# Calculated work function, surface energy and mean nearest-neighbour distance of films that contain silver

The calculations covered 11 films that contain silver. They were done in VASP with PBEsol. The table records the work function, surface energy and mean nearest-neighbour distance for each.

| crystal | crystal structure | film | work function (eV) | surface energy (J/m²) | mean nearest-neighbour distance (Å) |
|---|---|---|---|---|---|
| Hf2Ag(001) | I4/mmm | 17.7 Å | 3.9 | 2.977 | 2.95 |
| AgMo(010) | P2_1/m | 10.2 Å | 4.6 | 2.058 | 2.54 |
| Cu2Ag(10-10) | P-3m1 | 4.7 Å | 4.6 | 1.432 | 2.48 |
| AlCuAg2(11-20) | P3m1 | 4.2 Å | 4.5 | 1.364 | 2.55 |
| Ni2AgSn(110) | Heusler | 4.3 Å | 4.6 | 1.209 | 2.58 |
| NaLaZn2Ag2(010) | Cm | 7.0 Å | 3.4 | 0.891 | 2.73 |
| AgAuSn(100) | I4mm | 9.2 Å | 4.3 | 0.806 | 2.80 |
| CrAgS2(11-20) | R3m | 5.2 Å | 5.0 | 0.773 | 2.31 |
| BaAgBi(11-20) | P6_3/mmc | 7.4 Å | 3.6 | 0.709 | 3.00 |
| Ag2Te(010) | P2_1/c | 8.8 Å | 4.7 | 0.330 | 2.72 |
| BaAgF6(11-20) | R-3m | 3.8 Å | 7.4 | 0.173 | 2.07 |

The largest mean nearest-neighbour distance belonged to BaAgBi(11-20). It came to 3.00 Å. The smallest belonged to BaAgF6(11-20), at 2.07 Å. Work function and mean nearest-neighbour distance tended to move in opposite directions. A larger work function usually came with a smaller mean nearest-neighbour distance. The tendency failed for Hf2Ag(001) and NaLaZn2Ag2(010). Hf2Ag(001) had a larger work function (3.9 eV against 3.4 eV). But its mean nearest-neighbour distance of 2.95 Å was larger than the 2.73 Å of NaLaZn2Ag2(010).